**Comparison of crystals that contain mercury by volume per atom, bulk modulus and formation energy**

The table lists volume per atom, bulk modulus and formation energy for 9 crystals that contain mercury, calculated with PET-OMat-S in UPET 0.3.1. The calculations do not produce the mean atomic mass. The formula determines it.

| crystal | volume per atom (Å³) | bulk modulus (GPa) | mean atomic mass (u) | formation energy (eV/atom) |
|---|---|---|---|---|
| YHg (CsCl type) | 25.849 | 62.6 | 145 | -0.52 |
| Hg5TeSe4 (I-4m2) | 32.016 | 38.8 | 145 | -0.18 |
| Cd3Hg3Te5Se (P3m1) | 35.553 | 34.1 | 138 | -0.32 |
| Ag2HgGeTe3Se (Aem2) | 31.800 | 38.6 | 119 | -0.14 |
| ZnHgSe2 (P-4m2) | 27.041 | 47.7 | 106 | -0.43 |
| Zn2CdHgSe4 (P3m1) | 26.899 | 48.2 | 95 | -0.53 |
| Ag2HgSnSe2S2 (C2) | 27.159 | 45.0 | 95 | -0.24 |
| Zn2Cd2Hg2Se3S3 (Pc) | 26.131 | 49.9 | 91 | -0.49 |
| Mg3HgS4 (P3m1) | 24.030 | 53.6 | 50 | -1.09 |

A higher bulk modulus mostly comes with a smaller volume per atom. Compare YHg with Mg3HgS4: the bulk modulus of YHg is higher at 62.6 GPa (against 53.6 GPa), but its volume per atom of 25.849 Å³ is larger than the 24.030 Å³ of Mg3HgS4. Of all entries, Cd3Hg3Te5Se shows the lowest bulk modulus, 34.1 GPa, and YHg the highest bulk modulus, 62.6 GPa.